**Calculated surface energy and net spin moment per atom for films that contain iron**

The table lists surface energy and net spin moment per atom for 9 films that contain iron. All values were calculated at the r2SCAN level with VASP 6.6.1.

```
crystal          crystal structure    film  surface energy (J/m²)  net moment per atom (μB)
FeCo3(111)              Cu3Au type   4.0 Å                   2.40                     2.145
FeCo8Ni3(10-10)              P-31m   7.4 Å                   2.57                     1.650
Al3Fe4(101)                 I4/mmm   8.7 Å                   2.19                     1.453
FeSn(10-11)                 P6/mmm   8.4 Å                   1.32                     1.308
Fe3Pt(311)              Cu3Au type   4.4 Å                   2.20                     2.432
RbFeCl3(10-10)            P6_3/mmc  12.2 Å                   0.11                     0.800
TiFeO3(10-11)                  R-3   8.3 Å                   1.29                     0.800
FeSi(001)                    P2_13  11.1 Å                   2.05                     0.644
Ba2FeBiO6(110)               Fm-3m   5.8 Å                   0.66                     0.300
```

Of all entries, Fe3Pt(311) has the largest net spin moment per atom, 2.432 μB. Ba2FeBiO6(110) has the smallest one, 0.300 μB. The net spin moment per atom tends to follow the surface energy. Higher values of one mostly come with higher values of the other. FeCo8Ni3(10-10) breaks the pattern when set beside Fe3Pt(311). Its surface energy is higher (2.57 J/m² against 2.20 J/m²). Its net spin moment per atom, however, is smaller (1.650 μB against 2.432 μB).